The table lists distance to the site's neighbours, substitution energy, density of states near the Fermi level and change in volume per atom for 9 point defects in crystals that contain nickel, calculated with PBEsol in VASP.

| crystal | crystal structure | defect | mean distance to neighbours (Å) | substitution energy (eV) | DOS within 0.4 eV of the Fermi level (states/eV per atom) | change in volume (%) |
|---|---|---|---|---|---|---|
| Ti2Ni | antifluorite | Pt-doped, cell of 24 atoms | 2.5999 | -1.3 | 1.55 | 1.9 |
| NiPd | R-3m | Zn-doped, cell of 32 atoms | 2.6547 | -1.1 | 1.40 | 0.6 |
| ScNi2 | cubic Laves | Fe-doped, cell of 24 atoms | 2.3865 | 0.6 | 0.83 | 0.3 |
| YNi | Pnma | La-doped, cell of 32 atoms | 2.8952 | 0.3 | 0.74 | 0.6 |
| Ni2B | I4/mcm | P-doped, cell of 24 atoms | 2.2106 | -0.2 | 0.57 | 3.3 |
| TaAlNiAg | F-43m | Au-doped, cell of 32 atoms | 2.7844 | 0.5 | 0.55 | 1.6 |
| Al6CoNi | P-6m2 | Fe-doped, cell of 32 atoms | 2.5639 | -0.6 | 0.30 | -0.4 |
| CoNiSi4 | P4/mmm | Mn-doped, cell of 24 atoms | 2.3013 | 1.1 | 0.29 | 0.7 |
| NiSi2 | Immm | In-doped, +2% biaxial strain in the (110) plane, cell of 24 atoms | 2.4730 | 1.0 | 0.28 | 1.6 |

Among these crystals, Pt-doped Ti2Ni has the highest density of states near the Fermi level, 1.55 states/eV per atom, and In-doped NiSi2 has the lowest, 0.28 states/eV per atom. There is a general tendency for a higher density of states near the Fermi level to go with a lower substitution energy. A departure from this pattern is seen for Fe-doped ScNi2 and Fe-doped Al6CoNi. Their densities of states near the Fermi level are 0.83 states/eV per atom and 0.30 states/eV per atom, so Fe-doped ScNi2 has the higher density of states near the Fermi level, but the substitution energies are 0.6 eV and -0.6 eV, so the substitution energy of Fe-doped ScNi2 is higher.

All defects considered here are neutral. Their energies refer to atoms exchanged with the pure elements.